**Results for crystals that contain oxygen: mean nearest-neighbour distance and minimum direct gap**

The table lists mean nearest-neighbour distance and minimum direct gap for 14 crystals that contain oxygen, calculated with PBE in Quantum ESPRESSO.

| crystal | mean nearest-neighbour distance (Å) | minimum direct gap (eV) |
|---|---|---|
| Li2Pt4BiAsO8 (P4mm) | 2.008 | 1.0 |
| Li2TiPbO4 (I-4m2) | 2.088 | 1.5 |
| CdW2SnO8 (P2) | 1.930 | 1.8 |
| Li2MgNb2O7 (I4/mmm) | 2.028 | 2.1 |
| CsLi3O2 (P-3m1) | 2.063 | 2.1 |
| Zr2HfTiO8 (Cmmm) | 2.037 | 2.5 |
| ZrHfTi2O8 (P2) | 1.962 | 2.9 |
| Zr2TiPb3O9 (Amm2) | 2.072 | 2.9 |
| BaCaLuAsO6 (F-43m) | 2.090 | 3.2 |
| Sr2HfO4 (Pbam) | 2.225 | 3.5 |
| BaSrHf2O6 (Fm-3m) | 2.264 | 3.7 |
| Ba2TiSi2O8 (P4bm) | 1.804 | 3.9 |
| LiYO2 (P2_1/c) | 1.993 | 4.2 |
| Mg2SiO4 (I4/mmm) | 1.820 | 4.3 |

The minimum direct gap spans from 1.0 eV for Li2Pt4BiAsO8 to 4.3 eV for Mg2SiO4. Sorting by the mean nearest-neighbour distance gives no clear trend in the minimum direct gap.